Calculated transverse speed of sound, bulk modulus and Poisson's ratio of crystals of space group P4/mmm

Here are 19 crystals of space group P4/mmm, each with its transverse speed of sound, bulk modulus and Poisson's ratio as calculated using PET-OMat-S in UPET 0.3.1.

\begin{tabular}{lrrr}
\hline
crystal & transverse speed of sound (km/s) & bulk modulus (GPa) & Poisson's ratio \\
\hline
FePt & 3.005 & 250.6 & 0.258 \\
HfWO4 & 3.501 & 250.1 & 0.274 \\
Co6WMo & 3.295 & 247.2 & 0.285 \\
NbMo3 & 3.068 & 230.6 & 0.326 \\
MnNi6Pt5 & 2.338 & 197.7 & 0.322 \\
Ti3Ru2Mo & 2.995 & 195.4 & 0.334 \\
Ti2RhRu & 2.718 & 190.4 & 0.353 \\
AgMo & 2.094 & 162.6 & 0.372 \\
NbAl2Co & 3.525 & 155.9 & 0.298 \\
Ti3Ni2Mo & 2.560 & 154.7 & 0.367 \\
TaAl & 2.277 & 152.8 & 0.344 \\
NiCu2Ag & 2.241 & 141.9 & 0.350 \\
InNiAu2 & 1.429 & 126.4 & 0.395 \\
Ba2TaMnO6 & 3.382 & 123.7 & 0.229 \\
MnCu3 & 2.267 & 113.6 & 0.334 \\
NiAg3 & 1.647 & 105.2 & 0.382 \\
Zn2TeSe & 2.164 & 64.8 & 0.299 \\
CaPbBi2 & 1.041 & 38.3 & 0.384 \\
AcLa & 1.159 & 23.3 & 0.312 \\
\hline
\end{tabular}

- The Poisson's ratio spans the range from 0.229 for Ba2TaMnO6 to 0.395 for InNiAu2.
- As a loose trend, the transverse speed of sound is lower in those crystals whose Poisson's ratio is higher.
- The comparison of Ti3Ni2Mo with AcLa goes against the trend. With 0.367 to 0.312, Ti3Ni2Mo has the higher Poisson's ratio, but with 2.560 km/s to 1.159 km/s, its transverse speed of sound is the higher of the two.
- NbAl2Co and Zn2TeSe have almost the same Poisson's ratio, 0.298 and 0.299, yet their transverse speed of sound differs clearly: 3.525 km/s against 2.164 km/s.